## On the volume per atom and minimum optical phonon frequency of crystals of space group P6_3/mmc

For 11 crystals of space group P6_3/mmc, the volume per atom and minimum optical phonon frequency were calculated with SevenNet-0 using SevenNet, and the results are gathered in the following table.

\begin{tabular}{lrr}
\hline
crystal & volume per atom (Å³) & min. optical phonon at Γ (cm⁻¹) \\
\hline
Ti2Mo2SiC3 & 11.76 & 44 \\
GaInO3 & 11.98 & 78 \\
Ni2Mo & 12.13 & 59 \\
AlInCd2O5 & 14.08 & -115 \\
V3Ga & 14.16 & -48 \\
V2Mo & 14.19 & 80 \\
LaCrO3 & 14.64 & 68 \\
Zn3Pt2 & 17.56 & 42 \\
Cu2AuSn3 & 20.65 & 31 \\
Na3As & 25.64 & 57 \\
BaZrTe3 & 34.44 & -30 \\
\hline
\end{tabular}

The volume per atom offers little guidance as to the minimum optical phonon frequency here, since the two show no clear connection across the table. Negative values in the phonon table should be read as imaginary frequencies. Wherever they occur, the structure cannot be regarded as stable in this form.